A table of calculated defect formation energy and gap between filled and empty levels for point defects in crystals that contain magnesium

Calculations with PBE in VASP gave the defect formation energy and gap between filled and empty levels for 9 point defects in crystals that contain magnesium, which are tabulated below.

\begin{tabular}{lrrrr}
\hline
crystal & crystal structure & defect & defect formation energy (eV) & gap between filled and empty levels (eV) \\
\hline
Na2MgPb & P6\_3/mmc & Pb interstitial, cell of 33 atoms & 0.55 & 0.000 \\
Mg2Zn2CdO5 & R3m & Cd-on-Zn antisite (site 1 of 2), cell of 30 atoms & 1.02 & 0.783 \\
Mg7Te6Se & R-3m & Te vacancy (site 2 of 3), cell of 41 atoms & 2.85 & 0.000 \\
Mg2ZnCdTe4 & Cm & Te vacancy (next to 1 Cd, 2 Mg and 1 Zn), cell of 31 atoms & 2.87 & 1.258 \\
MgCl2 & P4\_2/mnm & Mg interstitial, −1\% biaxial strain in the (001) plane, cell of 25 atoms & 3.03 & 1.779 \\
MgGeO3 & C2/m & O vacancy (site 3 of 3), cell of 29 atoms & 3.41 & 2.354 \\
MgZnSe2 & P3m1 & Zn vacancy, cell of 35 atoms & 3.57 & 0.000 \\
Mg4SiGeO8 & P3m1 & O vacancy (site 3 of 4), cell of 27 atoms & 5.98 & 2.726 \\
MgZn4O5 & R-3m & Mg vacancy, cell of 39 atoms & 6.79 & 0.000 \\
\hline
\end{tabular}

The extremes of the defect formation energy were 6.79 eV for the Mg vacancy in MgZn4O5 and 0.55 eV for the Pb interstitial in Na2MgPb. The values gave no indication of a clear link between the defect formation energy and the gap between filled and empty levels. A close match in defect formation energy between the Te vacancy in Mg7Te6Se (2.85 eV) and the Te vacancy in Mg2ZnCdTe4 (2.87 eV) was not reflected in the gap between filled and empty levels, which was 0.000 eV and 1.258 eV, respectively. Grouping the crystals showed a mean defect formation energy of 4.30 eV for the 4 that contain oxygen, against 2.57 eV for all others. The defects were treated as neutral, and their energies refer to atoms exchanged with the pure elements.